Here are the net spin moment per atom, volume per atom and formation energy I calculated for 10 crystals that contain europium, using PBE+U as implemented in VASP 6.6.1.

| crystal | net moment per atom (μB) | volume per atom (Å³) | formation energy (eV/atom) |
|---|---|---|---|
| Eu2In8Ir (P4/mmm) | 0.0 | 25.73 | -0.34 |
| Rb2EuNb2O7 (I4/mmm) | 0.0 | 15.74 | -2.93 |
| Eu2In16Pt3Rh4 (Cmmm) | 0.6 | 22.63 | -0.40 |
| EuCu4P2 (P4_2/mnm) | 1.0 | 15.09 | -0.44 |
| Eu2Pd5Ge4 (Cmce) | 1.3 | 20.30 | -0.68 |
| Eu2Cu2PtSi5 (Ibam) | 1.4 | 17.46 | -0.48 |
| Eu2Ni4PtB3 (P4/mbm) | 1.4 | 15.41 | -0.20 |
| Eu3Ni7B2 (P-6m2) | 1.8 | 14.70 | -0.17 |
| Eu5Mn2C6 (R-3m) | 2.3 | 19.61 | 0.53 |
| Eu8Ga3Co (P6_3mc) | 4.9 | 31.98 | -0.15 |

The net spin moment per atom and the formation energy broadly go together here, so that a larger net spin moment per atom usually comes with a higher formation energy. Not every pair fits, though. Eu2Pd5Ge4 has a net spin moment per atom of 1.3 μB and Eu2In8Ir one of 0.0 μB, so Eu2Pd5Ge4 is the one with the larger net spin moment per atom, and still its formation energy of -0.68 eV/atom is lower than the -0.34 eV/atom of Eu2In8Ir.